### Work function, surface energy and mean nearest-neighbour distance of films with (11-20) faces

Below are 17 films with (11-20) faces. The work function, surface energy and mean nearest-neighbour distance in the table come from PBEsol calculations run in VASP 6.6.1.

```
crystal            crystal structure    film  work function (eV)  surface energy (J/m²)  mean nearest-neighbour distance (Å)
InSb2P3(11-20)                 P-6m2   6.9 Å               4.473                    0.3                                2.504
Ga2AuBi3(11-20)               P6/mmm   5.4 Å               3.991                    0.4                                2.794
AgSbTe2(11-20)                  R-3m   6.4 Å               4.614                    0.5                                2.874
Li(11-20)                       R-3m   4.6 Å               3.001                    0.5                                2.968
NiPdBi2(11-20)                 P-3m1   6.3 Å               4.460                    1.0                                2.659
LuMg(11-20)                  WC type   9.8 Å               3.307                    1.0                                3.210
Sr2AgPtAs2(11-20)              P-6m2   6.5 Å               3.840                    1.0                                2.669
PdPtSnSb(11-20)                 P3m1   6.2 Å               4.509                    1.1                                2.632
TiAl3Cu(11-20)                  P3m1   6.2 Å               4.297                    1.5                                2.538
Al3NiCu(11-20)                 P-3m1   8.1 Å               4.761                    1.5                                2.409
Al2Ni(11-20)                   P-3m1  11.1 Å               4.319                    1.6                                2.400
Al3Ir(11-20)                    R-3m   5.8 Å               4.433                    1.7                                2.554
ZrMoN2(11-20)                  P-6m2   8.9 Å               3.771                    1.8                                2.100
HfMoN2(11-20)                  P-6m2   4.5 Å               3.757                    1.9                                2.032
ZrTi2(11-20)                   P-6m2   9.4 Å               4.290                    2.0                                2.740
NiCu(11-20)                  WC type   6.2 Å               4.649                    2.3                                2.384
HfB2(11-20)                   P6/mmm   4.7 Å               4.308                    3.8                                1.989
```

There is a tendency for the surface energy to be lower where the mean nearest-neighbour distance is larger. The trend breaks for ZrTi2(11-20) and InSb2P3(11-20). Although ZrTi2(11-20) has the larger mean nearest-neighbour distance of the two (2.740 Å and 2.504 Å), its surface energy is higher, at 2.0 J/m² against 0.3 J/m². A further exception is LuMg(11-20) compared with Ga2AuBi3(11-20). Its mean nearest-neighbour distance is larger (3.210 Å vs. 2.794 Å), while its surface energy is higher (1.0 J/m² vs. 0.4 J/m²). Of these crystals, 3 contain antimony. Their mean surface energy is 0.6 J/m², while the others have a mean of 1.6 J/m². Of all entries, HfB2(11-20) has the highest surface energy (3.8 J/m²), while the surface energy of InSb2P3(11-20) is lowest (0.3 J/m²).